Calculated band gap, density and mean nearest-neighbour distance for crystals that contain oxygen

We calculated the band gap, density and mean nearest-neighbour distance of 11 crystals that contain oxygen with PBE in CP2K, and the table collects the results.

```
crystal,band gap (eV),density (g/cm³),mean nearest-neighbour distance (Å)
ZrGePbO6 (P2),2.1,3.79,1.8579
LaTi2TaO8 (I-4m2),2.5,5.62,1.8965
MoSeO6 (P4/mmm),0.0,4.10,1.8979
BiVO4 (C2/c),1.1,7.00,1.9098
PtO2 (Pnnm),0.5,11.29,2.0364
ZrHf2SnO8 (P1),3.4,8.02,2.0527
HfCrNO (R3m),0.0,10.27,2.0945
AlBi3O6 (Cm),1.2,8.24,2.1044
ZnIn2PbO6 (P-6m2),0.0,7.16,2.1069
BaSrMn2O6 (Fm-3m),0.0,5.93,2.1237
CaHfO2F2 (R3m),4.6,6.41,2.1582
```

The 3 crystals that contain hafnium have a mean band gap of 2.7 eV, the others one of 0.9 eV. The band gap does not follow the density in any clear way here.

With PBE, calculated band gaps tend to fall below the measured values.